# The Fermi velocity and density of states near the Fermi level of crystals that contain palladium, calculated

Calculated values of Fermi velocity and density of states near the Fermi level follow for 6 crystals that contain palladium. Method: r2SCAN+SOC. Program: VASP. The structures used here were relaxed in advance at the r2SCAN level. The column of mean atomic mass needs no calculation, only the formula.

| crystal | structure | mean atomic mass (u) | mean Fermi velocity (×10⁵ m/s) | DOS within 0.2 eV of the Fermi level (states/eV per atom) |
|---|---|---|---|---|
| BePd | CsCl type | 57.7 | 6.22 | 0.4 |
| MgPd | CsCl type | 65.4 | 8.12 | 0.4 |
| AlPd | CsCl type | 66.7 | 10.89 | 0.3 |
| Mg2InPd | F-43m | 67.5 | 11.45 | 0.2 |
| InPd | CsCl type | 110.6 | 11.36 | 0.3 |
| InCd2Pd | F-43m | 111.5 | 12.92 | 0.2 |

On the whole, the density of states near the Fermi level is lower where the Fermi velocity is higher. Taking the 3 crystals that contain indium, the Fermi velocity averages 11.91 ×10⁵ m/s, against 8.41 ×10⁵ m/s for the remainder.